**Computed mean nearest-neighbour distance and band gap for crystals with the zinc-blende structure**

Listed here are mean nearest-neighbour distance and band gap for 8 crystals with the zinc-blende structure. The values were obtained from calculations with RPBE in Quantum ESPRESSO 7.5. The mean atomic mass is not a calculated result. It follows directly from the chemical formula.

\begin{tabular}{lrrr}
\hline
crystal & mean nearest-neighbour distance (Å) & mean atomic mass (u) & band gap (eV) \\
\hline
LuS & 2.5987 & 103.52 & 0.0 \\
ZnTe & 2.7132 & 96.49 & 1.0 \\
InSb & 2.9043 & 118.29 & 0.0 \\
PdSb & 2.6295 & 114.09 & 0.0 \\
AlAs & 2.4987 & 50.95 & 1.6 \\
InBi & 3.0039 & 161.90 & 0.0 \\
ZnO & 2.0297 & 40.69 & 0.8 \\
InAs & 2.7072 & 94.87 & 0.0 \\
\hline
\end{tabular}

The mean nearest-neighbour distance is largest for InBi and smallest for ZnO, with values of 3.0039 Å and 2.0297 Å respectively. Where the mean nearest-neighbour distance is larger, the mean atomic mass is usually higher too. One exception is given by ZnTe and PdSb, with values of mean nearest-neighbour distance of 2.7132 Å and 2.6295 Å and values of mean atomic mass of 96.49 u and 114.09 u. Here the crystal with the larger mean nearest-neighbour distance, ZnTe, has the lower mean atomic mass. The mean nearest-neighbour distance increases steadily down the group in the series InAs 2.7072 Å, InSb 2.9043 Å, InBi 3.0039 Å, in which only one element is varied.